Calculated effective electron mass, density and effective hole mass of crystals of three elements

Below are 10 crystals of three elements with their effective electron mass, density and effective hole mass. We computed them with r2SCAN, using VASP 6.6.1.

\begin{tabular}{lrrrr}
\hline
crystal & structure & electron mass (mₑ) & density (g/cm³) & hole mass (mₑ) \\
\hline
HfPdSn & half-Heusler & 0.527 & 10.63 & 0.46 \\
GaInAs2 & Pmn2\_1 & 0.025 & 5.44 & 0.06 \\
In4TeS3 & P2\_1 & 0.439 & 5.16 & 0.70 \\
AlIn2As3 & Imm2 & 0.057 & 5.04 & 0.13 \\
AlGa4As5 & R3m & 0.065 & 4.96 & 0.14 \\
Ti5SiN8 & F-43m & 0.312 & 4.32 & 0.68 \\
ScAlO3 & Imma & 1.623 & 4.20 & 1.31 \\
Al4GeO8 & C2/m & 0.431 & 3.99 & 4.45 \\
KLi3Br4 & Pm-3m & 0.391 & 3.07 & 1.03 \\
Na4Br3Cl & Pm-3m & 0.348 & 3.03 & 1.10 \\
\hline
\end{tabular}

The highest density is found for HfPdSn (10.63 g/cm³), the lowest density for Na4Br3Cl (3.03 g/cm³). Crystals with a higher density mostly have a smaller effective hole mass. Compare HfPdSn and AlIn2As3. HfPdSn has a higher density (10.63 g/cm³, against 5.04 g/cm³ for AlIn2As3), but a larger effective hole mass (0.46 mₑ, against 0.13 mₑ). The same holds for In4TeS3 and AlGa4As5. In4TeS3 has a higher density than AlGa4As5 (5.16 g/cm³ and 4.96 g/cm³). Its effective hole mass, however, is larger (0.70 mₑ and 0.14 mₑ).